The minimum direct gaps of crystals that contain oxygen

Using GLLB-SC in GPAW, the minimum direct gaps were calculated for 10 crystals that contain oxygen, and these values make up the table below. The crystal structures used here had already been relaxed with PBE before these calculations were carried out. The mean atomic mass in the table is not a result of the calculations, since it follows directly from the chemical formula.

```
crystal    structure  minimum direct gap (eV)  mean atomic mass (u)
ZrHfTi2O8        P-1                     4.20                  41.1
Sr2HfTiO6       I4/m                     4.96                  49.8
SiO2          C222_1                     9.88                  20.0
SiO2          P6_422                     9.75                  20.0
NaNbO3           R-3                     6.68                  32.8
BaZnO2        P3_121                     4.60                  58.7
MgSn2O3       P2_1/m                     2.73                  51.6
HfTiO4        P2_1/c                     4.17                  48.4
Sc2O3            R3m                     6.41                  27.6
Zr3HfO8         Amm2                     7.34                  48.3
```

Crystals with a higher mean atomic mass tend to have a smaller minimum direct gap, although this is a general tendency and not a strict rule. An example that breaks the trend is Sr2HfTiO6, whose mean atomic mass of 49.8 u is higher than the 41.1 u of ZrHfTi2O8, but whose minimum direct gap of 4.96 eV is larger than the 4.20 eV of ZrHfTi2O8. Of all the crystals in the table, SiO2 (C222_1) has the largest minimum direct gap at 9.88 eV, while MgSn2O3 has the smallest minimum direct gap at 2.73 eV. Taking only the 3 crystals that contain titanium, the mean minimum direct gap is 4.44 eV, while for the remaining crystals it is 6.77 eV.